**Crystals of space group P4/mmm compared by maximum zone-centre phonon frequency without LO shift, minimum optical phonon frequency and volume per atom**

We calculated the maximum zone-centre phonon frequency without LO shift, minimum optical phonon frequency and volume per atom for 11 crystals of space group P4/mmm, using LDA in CP2K, and collected the results in the table that follows.

| crystal | max. phonon at Γ, no LO shift (cm⁻¹) | min. optical phonon at Γ (cm⁻¹) | volume per atom (Å³) |
|---|---|---|---|
| Zn2TeS | 197.33 | -119 | 19.09 |
| AlSb | 154.12 | 98 | 21.56 |
| ScTiN2 | 625.73 | 291 | 9.87 |
| Ca6GeSnO2 | 384.59 | 54 | 20.59 |
| ScGaN2 | 568.20 | 110 | 10.22 |
| TeSe3 | 172.93 | 63 | 23.95 |
| TiInP2 | 323.71 | -80 | 17.64 |
| TiAl | 318.35 | 272 | 15.19 |
| TiVB2 | 704.93 | 248 | 10.09 |
| CdHgTeSe | 154.75 | 22 | 24.47 |
| YInN2 | 471.99 | 113 | 13.27 |

If you run down the column, CdHgTeSe has the largest volume per atom at 24.47 Å³, and ScTiN2 has the smallest at 9.87 Å³. Looking across the table, a larger volume per atom tends to come with a lower maximum zone-centre phonon frequency without LO shift. Compare Ca6GeSnO2 with TiAl. The volume per atom is larger for Ca6GeSnO2 (20.59 Å³ against 15.19 Å³), but the maximum zone-centre phonon frequency without LO shift of Ca6GeSnO2 is higher (384.59 cm⁻¹ against 318.35 cm⁻¹). The volumes from LDA are usually a little smaller than measured ones, and the densities correspondingly a little too high. If you see a minus sign in front of a phonon frequency here, read it as an imaginary frequency. That means the structure, as it stands, is not stable.